Crystals of space group R3m that contain phosphorus, effective hole mass, volume per atom and density

Calculated effective hole mass, volume per atom and density of 8 crystals of space group R3m that contain phosphorus are given below. Method: PBE+D3. Program: CP2K.

| crystal | hole mass (mₑ) | volume per atom (Å³) | density (g/cm³) |
|---|---|---|---|
| GaBP2 | 0.26 | 15.859 | 3.730 |
| Al4As3P | 0.27 | 22.508 | 3.354 |
| Al2AsP | 0.28 | 21.873 | 3.034 |
| Al5In2As5P2 | 0.22 | 23.962 | 3.965 |
| Al5B2As5P2 | 0.25 | 19.812 | 3.551 |
| Ga2AsP | 0.12 | 21.999 | 4.630 |
| Al2In3As4P | 0.09 | 26.032 | 4.651 |
| AlIn3SbP3 | 0.13 | 26.759 | 4.546 |

Effective hole mass and density tend to move in opposite directions: where effective hole mass is larger, density is mostly lower. The tendency does not hold for GaBP2 and Al5B2As5P2. Although the effective hole mass of GaBP2 (0.26 mₑ) is larger than that of Al5B2As5P2 (0.25 mₑ), its density (3.730 g/cm³) is higher than that of Al5B2As5P2 (3.551 g/cm³). The 3 crystals that contain indium have a mean effective hole mass of 0.15 mₑ, the others one of 0.24 mₑ.